Computed bulk modulus, maximum zone-centre phonon frequency without LO shift and shear modulus, crystals of three elements

This table holds the bulk modulus, maximum zone-centre phonon frequency without LO shift and shear modulus of 10 crystals of three elements, calculated with PET-OMAD-S in UPET.

| crystal | bulk modulus (GPa) | max. phonon at Γ, no LO shift (cm⁻¹) | shear modulus (GPa) |
|---|---|---|---|
| W3Si5Ge (Cm) | 210.03 | 410.94 | 163.37 |
| NbAl2Ru3 (P4/mmm) | 214.27 | 375.96 | 115.14 |
| HfNb2Si6 (C222) | 153.11 | 372.34 | 109.97 |
| ZrTaSi4 (F222) | 149.46 | 402.91 | 106.45 |
| WSiC2 (Cm) | 226.17 | 812.99 | 85.60 |
| BaIr2P2 (I4/mmm) | 97.67 | 407.14 | 55.77 |
| In2PdPt (C2/m) | 127.66 | 193.51 | 26.82 |
| In2SbP (R-3m) | 60.87 | 180.06 | 22.95 |
| YTlTe2 (R-3m) | 35.31 | 176.03 | 20.24 |
| Cd4CCl4 (I4/mmm) | 70.89 | 457.36 | 14.21 |

Of all entries, WSiC2 comes out with the highest bulk modulus (226.17 GPa). The lowest bulk modulus is that of YTlTe2, at 35.31 GPa. On the whole, the shear modulus is higher where the bulk modulus is higher. I note WSiC2 against W3Si5Ge as an exception: the bulk modulus is 226.17 GPa vs. 210.03 GPa, so the bulk modulus of WSiC2 is higher, while its shear modulus, 85.60 GPa, is lower than the 163.37 GPa I get for W3Si5Ge. I split the table: the 4 crystals that contain silicon average 184.69 GPa in bulk modulus, the remaining ones 101.11 GPa.